Point defects in crystals that contain oxygen: computed change in volume per atom and distance to the site's neighbours

For 8 point defects in crystals that contain oxygen, the change in volume per atom and distance to the site's neighbours were calculated with SevenNet-l3i5+D3(BJ) using SevenNet, and the results are collected in the following table.

| crystal | crystal structure | defect | change in volume (%) | mean distance to neighbours (Å) |
|---|---|---|---|---|
| AlInO3 | P6_3/mmc | Si-doped, cell of 30 atoms | -0.605 | 1.775 |
| GeO2 | Pbcn | Si-doped, cell of 24 atoms | -2.429 | 1.820 |
| CaTiO3 | Pnma | 12.5% Ta | 1.389 | 1.985 |
| HfZn2O4 | spinel | Sc-doped, cell of 28 atoms | -0.631 | 2.000 |
| Sr2ZrHfO6 | I4/m | N-doped, cell of 30 atoms | 0.721 | 2.087 |
| SiO2 | P3_121 | F-doped, cell of 27 atoms | 7.758 | 2.090 |
| GdTaO4 | C2/c | 6.25% F | 1.288 | 2.097 |
| Ga4GeO8 | C2/m | Pb-doped, cell of 26 atoms | 6.139 | 2.245 |

The change in volume per atom spans from -2.429 % for Si-doped GeO2 up to 7.758 % for F-doped SiO2. On the whole, a larger change in volume per atom goes with a larger distance to the site's neighbours in this table. An exception to the tendency is found in CaTiO3 with 12.5% Ta and N-doped Sr2ZrHfO6, where the change in volume per atom is larger for CaTiO3 with 12.5% Ta (1.389 % versus 0.721 %) while the distance to the site's neighbours of CaTiO3 with 12.5% Ta is smaller (1.985 Å versus 2.087 Å).